Below, 7 films that contain niobium with their band gap and electron affinity, each value calculated at the PBE level in CP2K 2026.2. All calculations use structures relaxed previously with PBEsol.

```
crystal,crystal structure,film,band gap (eV),electron affinity (eV)
YNbSN2(11-20),P-6m2,7.3 Å,0.7,4.81
NbBO4(110),I4_1/amd,6.6 Å,2.7,5.21
NbGaO4(110),C2/m,10.8 Å,3.4,3.89
NaNbO3(11-20),R3c,8.2 Å,2.8,4.32
LaNbSi2O8(100),I-4m2,10.3 Å,2.4,4.59
NbSeBr(001),F-43m,10.3 Å,0.2,4.46
Li2TaNbO6(11-20),R-3,10.3 Å,3.2,3.98
```

Electron affinity ranges from 3.89 eV for NbGaO4(110) to 5.21 eV for NbBO4(110). Crystals with a larger band gap tend to have a smaller electron affinity, though not without exceptions. NbBO4(110) goes against this: its band gap is larger than that of NbSeBr(001) (2.7 eV against 0.2 eV), yet its electron affinity is larger (5.21 eV against 4.46 eV).